Listed here are 7 point defects in crystals that contain selenium together with their distance to the site's neighbours, density of states near the Fermi level and change in volume per atom, as calculated in Quantum ESPRESSO 7.5 at the rev-vdW-DF2 level.

| crystal | crystal structure | defect | mean distance to neighbours (Å) | DOS within 0.4 eV of the Fermi level (states/eV per atom) | change in volume (%) |
|---|---|---|---|---|---|
| Ta3MoSe8 | Cm | 12.5% P | 2.45 | 0.6 | -1.0 |
| TiTeSe | P-6m2 | 25% Nb | 2.64 | 0.7 | -0.2 |
| PdSe2 | Pa-3 | 12.5% Sb | 2.64 | 0.5 | 2.1 |
| HfTaSe4 | P-3m1 | As-doped, cell of 24 atoms | 2.65 | 0.4 | -1.0 |
| Pt3Se5S | Cm | Sb-doped, cell of 27 atoms | 2.66 | 0.3 | 1.2 |
| ZrTi2Se3S3 | P3m1 | 16.7% As | 2.67 | 0.4 | -1.5 |
| TaMoTeSe3 | P3m1 | 16.7% Sb | 2.96 | 0.4 | 0.9 |

Where the density of states near the Fermi level is higher, the distance to the site's neighbours is usually smaller, although the relation is not strict. The tendency does not hold for TaMoTeSe3 with 16.7% Sb and Sb-doped Pt3Se5S. Although TaMoTeSe3 with 16.7% Sb has a higher density of states near the Fermi level (0.4 states/eV per atom, against 0.3 states/eV per atom for Sb-doped Pt3Se5S), its distance to the site's neighbours of 2.96 Å is larger than the 2.66 Å of Sb-doped Pt3Se5S. The density of states near the Fermi level ranges from 0.3 states/eV per atom for Sb-doped Pt3Se5S to 0.7 states/eV per atom for TiTeSe with 25% Nb.